Crystals that contain tin: density, mean nearest-neighbour distance and formation energy

For each of 8 crystals that contain tin, the table gives density, mean nearest-neighbour distance and formation energy. Values are results of r2SCAN calculations carried out with VASP.

| crystal | structure | density (g/cm³) | mean nearest-neighbour distance (Å) | formation energy (eV/atom) |
|---|---|---|---|---|
| TiSi2SnO8 | P3m1 | 2.3 | 1.651 | -2.647 |
| ZnBeGeSnP4 | Aem2 | 4.0 | 2.298 | -0.239 |
| Zn3CuSiSn3P8 | C2 | 4.4 | 2.341 | -0.227 |
| SiGe3Sn6 | Pm | 5.3 | 2.616 | 0.072 |
| GeSnTeSe | P4/mmm | 6.1 | 2.988 | -0.162 |
| Sr2HfSnO6 | P4/mcc | 7.0 | 2.171 | -3.136 |
| Nb15Sn | Pm-3m | 8.6 | 2.839 | -0.042 |
| NiCuAg2Sn2 | Immm | 8.9 | 2.662 | 0.071 |

Of the crystals listed, SiGe3Sn6 has the highest formation energy, at 0.072 eV/atom, and Sr2HfSnO6 the lowest, at -3.136 eV/atom. In general, the mean nearest-neighbour distance is larger where the formation energy is higher. The relation is a tendency, not a rule. The tendency does not hold for SiGe3Sn6 compared with GeSnTeSe. With a higher formation energy (0.072 eV/atom, against -0.162 eV/atom for GeSnTeSe), SiGe3Sn6 has a smaller mean nearest-neighbour distance, 2.616 Å against 2.988 Å.